Listed here are 9 point defects in crystals that contain bismuth together with their gap between filled and empty levels and maximum atomic spin moment. The values come from HSE06@PBE calculations run in GPAW 26.7.0. Before these calculations, all structures were relaxed with PBE.

```
crystal        crystal structure                                       defect  gap between filled and empty levels (eV)  max. spin moment of an atom (μB)
TlBiF4                      P2_1    F vacancy (site 2 of 4), cell of 23 atoms                                       1.8                               0.3
Cs3BiSbBr9                  P3m1  Br vacancy (next to 1 Sb), cell of 27 atoms                                       1.3                               0.3
Al3BiO6                       R3                   Sn-doped, cell of 40 atoms                                       1.2                               0.3
LiBiF6                       R-3            Li interstitial, cell of 33 atoms                                       1.1                               0.2
AlBi3O6                       R3                   Sn-doped, cell of 30 atoms                                       1.0                               0.2
Bi2Sb2Te2SeS3                  –                                25% Si, sheet                                       0.5                               0.2
Li2BiAsO6                     R3            Bi interstitial, cell of 41 atoms                                       1.1                               0.1
K6BiSbS8                      Cm                                     16.7% Sr                                       0.7                               0.1
Li2NbBiO6                     R3            Bi interstitial, cell of 41 atoms                                       0.7                               0.1
```

- In most cases, a crystal whose maximum atomic spin moment is larger also has a larger gap between filled and empty levels.
- Compare Bi2Sb2Te2SeS3 with 25% Si with the Bi interstitial in Li2BiAsO6: the maximum atomic spin moment is 0.2 μB for Bi2Sb2Te2SeS3 with 25% Si and 0.1 μB for the Bi interstitial in Li2BiAsO6, so Bi2Sb2Te2SeS3 with 25% Si has the larger maximum atomic spin moment. Its gap between filled and empty levels, however, is smaller, 0.5 eV against 1.1 eV.
- Of all entries, Bi2Sb2Te2SeS3 with 25% Si shows the smallest gap between filled and empty levels, 0.5 eV, while the F vacancy in TlBiF4 shows the largest, 1.8 eV.